**The elastic constant C44 and shear modulus of crystals that contain cadmium**

For 14 crystals that contain cadmium we have calculated the elastic constant C44 and shear modulus with PET-MAD-S 1.6, using UPET, and the results are collected in the following table. Unlike the other columns, the mean atomic mass is not calculated but simply read off from the formula.

| crystal | structure | mean atomic mass (u) | C44 (GPa) | shear modulus (GPa) |
|---|---|---|---|---|
| Cd4HgTe5 | I-4 | 128.8 | 14.69 | 9 |
| Cs2CdPbCl6 | Fm-3m | 79.8 | 8.35 | 12 |
| BeCd3SeS3 | P3m1 | 65.2 | 15.53 | 13 |
| CdHgTeS | P3m1 | 118.2 | 10.45 | 13 |
| CdHg2Se3 | P3m1 | 125.1 | 11.45 | 13 |
| CdO | zinc blende | 64.2 | 28.75 | 14 |
| CdSnBi2 | I-42d | 162.3 | 19.61 | 14 |
| Cd4TeS3 | P3m1 | 84.2 | 13.55 | 16 |
| Mg2Cd2HgS5 | R3m | 63.4 | 14.73 | 16 |
| Rb2CdPbF6 | P4/mmm | 60.5 | 8.59 | 18 |
| ZnCd2Se3 | I-4m2 | 87.9 | 26.92 | 20 |
| CdPbP2 | I-42d | 95.4 | 31.76 | 23 |
| Y3AlCdS7 | P6_3 | 52.5 | 37.81 | 34 |
| ScCd | CsCl type | 78.7 | 56.34 | 35 |

We can see a general tendency here: where the shear modulus is higher, the elastic constant C44 is mostly higher as well. Looking closely, Rb2CdPbF6 and BeCd3SeS3 do not fit the pattern. The shear modulus is 18 GPa for Rb2CdPbF6 and 13 GPa for BeCd3SeS3, while the elastic constant C44 is 8.59 GPa for Rb2CdPbF6 and 15.53 GPa for BeCd3SeS3, so the elastic constant C44 of Rb2CdPbF6 is lower. We see the same kind of departure in CdHgTeS and Cd4HgTe5. Of the two, CdHgTeS has the higher shear modulus, with 13 GPa against 9 GPa for Cd4HgTe5, and yet the elastic constant C44 of CdHgTeS, 10.45 GPa, is lower than that of Cd4HgTe5, 14.69 GPa. For the 4 crystals that contain mercury, the mean elastic constant C44 is 12.83 GPa, and for all the others it is 24.72 GPa. The elastic constant C44 ranges from 8.35 GPa for Cs2CdPbCl6 up to 56.34 GPa for ScCd.